## Electronic permittivity and density across crystals that contain germanium

Below you'll find 6 crystals that contain germanium with their electronic permittivity and density. These are calculated values. The method was r2SCAN, run in the unnamed plane-wave code.

```
crystal         electronic relative permittivity  density (g/cm³)
LiGeBO4 (I-4)                                2.9             3.67
In2SiGeO7 (Cm)                               3.4             5.36
ZrHfGe2O8 (Cm)                               3.8             5.95
GeSn3O8 (Immm)                               4.1             6.77
Si2GeN4 (P1)                                 4.3             3.97
GeSnS4 (I-4)                                 5.2             3.33
```

GeSn3O8 comes out with the highest density, 6.77 g/cm³. At the other end is GeSnS4, with 3.33 g/cm³. I see no clear relation between electronic permittivity and density in this table.